### Memo on Debye temperature and longitudinal speed of sound of crystals that contain tellurium

This memo covers 15 crystals that contain tellurium. For each one the table gives the Debye temperature and longitudinal speed of sound, calculated with PBEsol in the unnamed plane-wave code.

```
crystal,elastic Debye temperature (K),longitudinal speed of sound (km/s)
Tl2HgSiTe4 (I-42m),128.15,2.309
Hg4TeSe3 (P3m1),139.09,2.866
AgInTe2 (R3m),139.25,3.080
Cd6Te3SeS2 (P31m),172.39,3.446
ZnCd2Te3 (Cmc2_1),176.59,3.358
ZnAg2GeTe4 (I-4),182.49,3.451
GaHgSbTe (R3m),183.99,3.273
Mg4BeCdTe6 (Cm),190.47,3.671
GaCuTe2 (I-42d),234.41,3.908
Zn2Cd4TeS5 (C2),237.00,4.227
Th4As3PTe4 (I-42m),237.54,3.938
MgZn5Te3S3 (P31m),253.84,4.254
GeTe (R3m),254.98,3.713
Zn6TeSe5 (P3m1),260.35,4.237
Sr4TeS3 (Pm-3m),290.48,4.607
```

I find the highest Debye temperature for Sr4TeS3, 290.48 K, and the lowest Debye temperature for Tl2HgSiTe4, 128.15 K. The data show a positive link between longitudinal speed of sound and Debye temperature, although some crystals may not follow it.

I find that Zn2Cd4TeS5 and GeTe break the tendency. Zn2Cd4TeS5 has the higher longitudinal speed of sound (4.227 km/s to 3.713 km/s), while its Debye temperature, 237.00 K, is lower than that of GeTe, 254.98 K. Cd6Te3SeS2 and GaHgSbTe are a second exception: Cd6Te3SeS2 has the higher longitudinal speed of sound (3.446 km/s against 3.273 km/s), yet its Debye temperature of 172.39 K is lower than the 183.99 K of GaHgSbTe. I split the table into the 3 crystals that contain mercury and the remainder. The mean Debye temperature is 150.41 K in the first group and 219.15 K in the second.